### Survey of band gaps in crystals of space group Immm that contain nitrogen

For this screening we calculated the band gaps of 8 crystals of space group Immm that contain nitrogen using HSE06 as implemented in the unnamed code, and the results are collected in the table. Before these calculations, all structures had been relaxed with PBE. One column, the mean atomic mass, is simply worked out from the formula rather than calculated.

```
crystal  band gap (eV)  mean atomic mass (u)
YSc2N3            0.97                    37
Lu2YN3            0.98                    80
Sc2AlN3           1.61                    26
Y2AlN3            1.67                    41
YGa2N3            1.87                    45
Sc2GaN3           2.00                    34
Sc2InN3           2.27                    41
YAl2N3            2.46                    31
```

At the top of the range, the band gap of YAl2N3 is largest, at 2.46 eV. At the bottom sits YSc2N3, with 0.97 eV. The mean atomic mass does not follow the band gap in any obvious way here. Moving down a group changes the band gap in a steady upward way here: Sc2AlN3 1.61 eV, Sc2GaN3 2.00 eV, Sc2InN3 2.27 eV.